### Calculated values: mean nearest-neighbour distance and surface energy of films that contain indium

This table covers 15 films that contain indium. Their mean nearest-neighbour distance and surface energy were obtained from calculations with PET-MAD-S 1.6+D3(BJ) in UPET.

| crystal | crystal structure | film | mean nearest-neighbour distance (Å) | surface energy (J/m²) |
|---|---|---|---|---|
| GaInSb2(11-20) | R3m | 6.7 Å | 2.68 | 0.62 |
| AlGaInSb3(100) | Imm2 | 6.6 Å | 2.68 | 0.69 |
| In5SbAs4(100) | I-4m2 | 8.8 Å | 2.64 | 0.66 |
| In2TeS(100) | Pmn2_1 | 6.3 Å | 2.60 | 0.67 |
| In3As2P(100) | I-4m2 | 4.3 Å | 2.54 | 0.63 |
| Ga2InSbAs2(11-20) | P3m1 | 4.3 Å | 2.48 | 0.52 |
| ZnIn2Se4(101) | I-42m | 10.2 Å | 2.47 | 0.65 |
| ZnInAsSe(11-20) | R3m | 4.2 Å | 2.44 | 0.52 |
| Al2In2As3P(010) | Cm | 8.2 Å | 2.44 | 0.84 |
| Al2Ga2InAs5(11-20) | R3m | 4.1 Å | 2.42 | 0.69 |
| AlIn2As2P(010) | Cm | 4.1 Å | 2.41 | 0.70 |
| YSc2InN4(100) | I-4m2 | 6.9 Å | 2.23 | 1.44 |
| InN(11-20) | wurtzite | 3.5 Å | 2.05 | 1.43 |
| GaInN2(11-20) | P3m1 | 8.4 Å | 1.95 | 1.62 |
| InCuO2(10-10) | R-3m | 6.8 Å | 1.87 | 1.71 |

In most pairs of crystals, the one whose mean nearest-neighbour distance is larger has the lower surface energy. One departure from the trend concerns AlGaInSb3(100) and ZnInAsSe(11-20). The mean nearest-neighbour distance is 2.68 Å for AlGaInSb3(100) and 2.44 Å for ZnInAsSe(11-20), while the surface energy is 0.69 J/m² and 0.52 J/m² respectively, so the surface energy of AlGaInSb3(100) is higher. The 3 crystals that contain nitrogen have a mean surface energy of 1.50 J/m². For the others, the mean is 0.74 J/m².